Films with (101) faces, calculated electron affinity, mean nearest-neighbour distance and band gap

The table lists the electron affinity, mean nearest-neighbour distance and band gap of 11 films with (101) faces, calculated with PBEsol in the unnamed code.

```
crystal       crystal structure                   film  electron affinity (eV)  mean nearest-neighbour distance (Å)  band gap (eV)
SiO2(101)              P4_12_12                  4.1 Å                     2.8                                1.633            5.5
BeO(101)               P4_2/mnm                  7.0 Å                     1.8                                1.548            5.5
HfO2(101)              P4_2/nmc                  5.8 Å                     2.4                                2.084            4.2
LaNbO4(101)              I4_1/a                 14.6 Å                     1.3                                1.951            4.0
YVO4(101)                I4_1/a                  4.6 Å                     3.5                                1.786            3.4
ScVO4(101)               I4_1/a                  4.4 Å                     4.2                                1.753            3.2
TiO2(101)              I4_1/amd                  3.5 Å                     4.7                                1.829            3.1
GeO2(101)                     –  7 Å, O at the surface                     5.1                                1.785            2.3
ZnGa2S4(101)              I-42m                  4.6 Å                     4.2                                2.186            2.1
LaZnPO(101)              P4/nmm                 10.9 Å                     1.9                                2.336            1.0
LiCuS(101)             P4_2/mmc                 12.7 Å                     2.7                                2.311            0.9
```

Where the band gap is larger, the mean nearest-neighbour distance is usually smaller. The tendency does not hold for HfO2(101) and GeO2(101). Although HfO2(101) has the larger band gap, 4.2 eV compared with 2.3 eV, its mean nearest-neighbour distance of 2.084 Å is larger than the 1.785 Å of GeO2(101).